### Computed mean nearest-neighbour distances for crystals of space group P3m1

The table below lists the mean nearest-neighbour distances of 8 crystals of space group P3m1, calculated with r2SCAN+rVV10 in VASP. Unlike the other columns, the mean atomic mass is derived from the formula rather than from the calculations.

```
crystal     mean nearest-neighbour distance (Å)  mean atomic mass (u)
SiSn                                     2.5194                  73.4
ScInGe2Te5                               2.9050                 104.8
AlAgSb2S5                                2.5824                  59.9
Si6GeC5                                  1.9237                  25.1
SiGe2C                                   2.0431                  46.3
Hf5Se7S3                                 2.6147                 102.8
AlGa2BN4                                 1.7704                  29.2
Ga3SbAsP                                 2.4304                  72.8
```

Across the table, the mean nearest-neighbour distance is usually larger where the mean atomic mass is higher. Compared with AlAgSb2S5, SiSn has a higher mean atomic mass (73.4 u versus 59.9 u) but a smaller mean nearest-neighbour distance (2.5194 Å versus 2.5824 Å), contrary to the general pattern.